For 7 crystals of four elements, I ran PET-OMAD-S calculations in UPET and collected the density, formation energy and mean nearest-neighbour distance in the table below. The mean atomic mass is given by the composition, so it does not come out of the calculations.

```
crystal        structure  density (g/cm³)  formation energy (eV/atom)  mean atomic mass (u)  mean nearest-neighbour distance (Å)
InGeSbTe4          I-4m2              6.5                     -0.0602                   117                                 2.95
HfTaWC3             I4mm             14.5                     -0.5147                    97                                 2.19
In4TeSeC2            R3m              6.2                      0.4133                    86                                 2.34
Zn5HgSe2S4            Cm              5.3                     -0.6681                    68                                 2.36
Mg2Cd6Se5S3          R3m              6.1                     -0.6970                    76                                 2.74
Al2InAsN2          I-4m2              4.8                     -0.4277                    45                                 2.07
Al2Ga3In5Sb10         Pm              5.4                     -0.0856                   103                                 2.71
```

There is a tendency for the density to be higher where the mean atomic mass is higher. Compare Al2Ga3In5Sb10 with In4TeSeC2: at 103 u against 86 u, the mean atomic mass of Al2Ga3In5Sb10 is higher, while its density of 5.4 g/cm³ is lower than the 6.2 g/cm³ of In4TeSeC2. The volume per atom explains why Al2Ga3In5Sb10 ends up less dense than In4TeSeC2 despite its heavier atoms: 31.6 Å³ versus 23.1 Å³. With density equal to mean atomic mass over volume per atom, the larger volume decides the comparison. Of all entries, HfTaWC3 has the highest density (14.5 g/cm³), while the density of Al2InAsN2 is lowest (4.8 g/cm³).